**A look at density and formation energy across crystals that contain nickel**

This table lists density and formation energy for 16 crystals that contain nickel, all calculated with vdW-DF-cx in SIESTA.

| crystal | density (g/cm³) | formation energy (eV/atom) |
|---|---|---|
| Na2NiO2 (P-3m1) | 3.27 | −0.9994 |
| Co2NiSi6 (P-3m1) | 4.93 | −0.4690 |
| TiNi3Si3Ge (Pm) | 5.91 | −0.3691 |
| SrTiNi2As2 (R3m) | 6.08 | −0.7028 |
| SrTiNi2Sb2 (R3m) | 6.55 | −0.5950 |
| Nb2NiRuSi2 (R-3m) | 6.84 | −0.1136 |
| NiRuSi2 (P2_1) | 7.35 | −0.6184 |
| Co2NiGe6 (P-3m1) | 7.42 | −0.1241 |
| MnNi (CsCl type) | 7.88 | 0.0421 |
| NiGe (Pnma) | 8.06 | −0.2757 |
| Ni2Cu3 (P4/mmm) | 9.32 | 0.0441 |
| Ni3Cu3Sn2 (Amm2) | 9.48 | −0.0573 |
| NiCu4Ag2 (I4mm) | 9.71 | 0.0658 |
| HfNiSn (half-Heusler) | 10.61 | −0.6269 |
| Ni3Au3Sn2 (Amm2) | 13.22 | 0.0699 |
| Ni2W3 (P4/mmm) | 16.24 | 0.0957 |

There's a general trend here: the higher the density, the higher the formation energy, more or less. HfNiSn and Nb2NiRuSi2 don't follow the trend. The density of HfNiSn is 10.61 g/cm³, that of Nb2NiRuSi2 6.84 g/cm³, yet HfNiSn has the lower formation energy: −0.6269 eV/atom against −0.1136 eV/atom. The density of NiRuSi2 is 7.35 g/cm³, that of Co2NiGe6 is 7.42 g/cm³, so hardly any difference. Their formation energy, though, is −0.6184 eV/atom versus −0.1241 eV/atom.